Calculated with SevenNet-0 in SevenNet 0.13.0: mean nearest-neighbour distances of 14 crystals of space group Pnma. The formula alone gives the mean atomic mass. It is not an output of the calculations.

| crystal | mean atomic mass (u) | mean nearest-neighbour distance (Å) |
|---|---|---|
| MgCO3 | 17 | 1.459 |
| Ga2SiO5 | 31 | 1.720 |
| CsCSN | 48 | 1.815 |
| MgSiO3 | 20 | 1.854 |
| Al2O3 | 20 | 1.886 |
| MgGeO3 | 29 | 1.949 |
| LiZnF3 | 26 | 1.979 |
| YTiO3 | 37 | 2.089 |
| LaInO3 | 60 | 2.233 |
| CaF2 | 26 | 2.338 |
| TiIrSi | 89 | 2.499 |
| Sr3SiO | 61 | 2.701 |
| CsSrBr3 | 92 | 3.187 |
| Cs2Se | 115 | 3.630 |

Crystals with a higher mean atomic mass mostly have a larger mean nearest-neighbour distance as well. CsCSN and CaF2 go against this. CsCSN has the higher mean atomic mass (48 u against 26 u), yet its mean nearest-neighbour distance is smaller: 1.815 Å against 2.338 Å. MgCO3 1.459 Å, MgSiO3 1.854 Å, MgGeO3 1.949 Å. Down the group, the mean nearest-neighbour distance rises at each step.